### Films with (110) faces and their work function and density of states near the Fermi level

For each of 11 films with (110) faces, the work function and density of states near the Fermi level were calculated using WC as implemented in GPAW, and the results are collected in the following table. Prior to these calculations, the geometries were optimised with PBEsol.

```
crystal       crystal structure                     film  work function (eV)  DOS within 0.2 eV of the Fermi level (states/eV per atom)
Mo(110)                     bcc                    4.4 Å                 4.5                                                      1.020
W(110)                      bcc                    8.9 Å                 4.9                                                      0.716
TiRu(110)                     –   9 Å, Ti at the surface                 4.6                                                      0.702
LaLuSe2(110)                  –   8 Å, Lu at the surface                 3.4                                                      0.647
TiAlRu2(110)                  –   9 Å, Al at the surface                 4.7                                                      0.617
TaVC2(110)               P4/mmm                   10.8 Å                 4.0                                                      0.516
TaNbC2(110)              P4/mmm                    4.4 Å                 3.4                                                      0.390
Si(110)                I4_1/amd                   21.9 Å                 4.8                                                      0.387
In2Au(110)                    –   9 Å, Au at the surface                 4.3                                                      0.377
Al2NiCu(110)             P4/mmm                    4.1 Å                 4.8                                                      0.358
B3SbP2(110)                   –  10 Å, Sb at the surface                 4.1                                                      0.188
```

Mo(110) shows the highest density of states near the Fermi level of all entries, 1.020 states/eV per atom. At the other end of the range lies B3SbP2(110), with 0.188 states/eV per atom. We find no consistent trend linking the density of states near the Fermi level to the work function among the entries listed.